# Calculated mean nearest-neighbour distance, effective hole mass and effective electron mass for crystals of space group C2

Calculated values of the mean nearest-neighbour distance, effective hole mass and effective electron mass are reported for 11 crystals of space group C2. All calculations were performed with the unnamed code at the r2SCAN+D3(BJ) level.

| crystal | mean nearest-neighbour distance (Å) | hole mass (mₑ) | electron mass (mₑ) |
|---|---|---|---|
| AlGa2In3Sb6 | 2.7028 | 0.07 | 0.03 |
| AlGa2In3As6 | 2.5033 | 0.11 | 0.05 |
| AlGa2In3P6 | 2.4149 | 0.24 | 0.15 |
| Al2Ga2GeSb2Te | 2.5247 | 0.24 | 0.17 |
| GaAg2BSe2S2 | 2.1673 | 0.75 | 0.18 |
| TeSe5 | 2.4254 | 0.33 | 0.19 |
| TeSe11 | 2.4028 | 0.36 | 0.22 |
| MgSi2GeO7 | 1.6751 | 2.79 | 0.44 |
| GaPSe2S2 | 2.1473 | 0.68 | 0.71 |
| MgHfSi2O7 | 1.6995 | 2.49 | 0.73 |
| AsSe2 | 2.3811 | 0.47 | 1.11 |

A broad inverse correlation between effective hole mass and mean nearest-neighbour distance is observed, with a larger effective hole mass mostly going together with a smaller mean nearest-neighbour distance. This tendency is not followed by Al2Ga2GeSb2Te and AlGa2In3As6. Although the effective hole mass of Al2Ga2GeSb2Te is larger (0.24 mₑ against 0.11 mₑ), its mean nearest-neighbour distance of 2.5247 Å is larger than the 2.5033 Å of AlGa2In3As6. The upper end of the mean nearest-neighbour distance range is occupied by AlGa2In3Sb6 (2.7028 Å) and the lower end by MgSi2GeO7 (1.6751 Å). The series AlGa2In3P6 2.4149 Å, AlGa2In3As6 2.5033 Å, AlGa2In3Sb6 2.7028 Å shows the mean nearest-neighbour distance growing at each step as one element is replaced by the next heavier member of its group. It is not shown by such calculations that all of these crystals can be produced, and several are known only from theory.